## Table of outward shift of the neighbours, defect formation energy and maximum shift of a host atom: point defects in crystals that contain platinum

For 12 point defects in crystals that contain platinum we have calculated the outward shift of the neighbours, defect formation energy and maximum shift of a host atom with SevenNet-0, and the runs were done in SevenNet 0.13.0. The results are tabulated below.

\begin{tabular}{lrrrrr}
\hline
crystal & crystal structure & defect & mean outward shift of neighbours (Å) & defect formation energy (eV) & max. shift of a host atom (Å) \\
\hline
YPt2Si2 & P4/nmm & Si-on-Pt antisite (4-fold site), cell of 30 atoms & 0.01 & 1.522 & 0.04 \\
FePt3 & Cu3Au type & Fe vacancy, cell of 31 atoms & -0.01 & 1.239 & 0.01 \\
AlPtMo6 & Pm-3 & Al vacancy, cell of 31 atoms & -0.03 & 3.146 & 0.03 \\
CoPt3Si4 & Pm & Pt vacancy (site 2 of 3), cell of 31 atoms & -0.11 & 1.736 & 0.34 \\
PtSb2 & Pa-3 & Pt-on-Sb antisite, cell of 24 atoms & -0.07 & 2.553 & 0.44 \\
Pt10Si2SnPb & Pmmm & Pt vacancy (site 4 of 4), cell of 27 atoms & -0.02 & 0.700 & 0.13 \\
Al4CuPt & I422 & Cu-on-Al antisite, cell of 24 atoms & -0.03 & 0.371 & 0.20 \\
LaPtSb & half-Heusler & La vacancy, cell of 23 atoms & 0.02 & 4.149 & 0.07 \\
Ni2PdPt & Pmmm & Pd-on-Pt antisite, cell of 32 atoms & 0.00 & 0.336 & 0.03 \\
PtIrMo6 & Pm-3 & Mo-on-Ir antisite, cell of 32 atoms & 0.01 & 0.355 & 0.02 \\
MnPtSb & half-Heusler & Pt vacancy, cell of 23 atoms & -0.13 & 1.545 & 0.21 \\
Cs2PtCl6 & Fm-3m & Pt vacancy, cell of 35 atoms & -0.14 & 4.093 & 1.97 \\
\hline
\end{tabular}

On the whole, crystals with a larger outward shift of the neighbours have a smaller maximum shift of a host atom. The tendency is not without exceptions. The La vacancy in LaPtSb goes against this: its outward shift of the neighbours is larger than that of the Fe vacancy in FePt3 (0.02 Å against −0.01 Å), yet its maximum shift of a host atom is larger (0.07 Å against 0.01 Å). Of the crystals listed, the La vacancy in LaPtSb has the largest outward shift of the neighbours, at 0.02 Å, whilst the Pt vacancy in Cs2PtCl6 has the smallest, at −0.14 Å.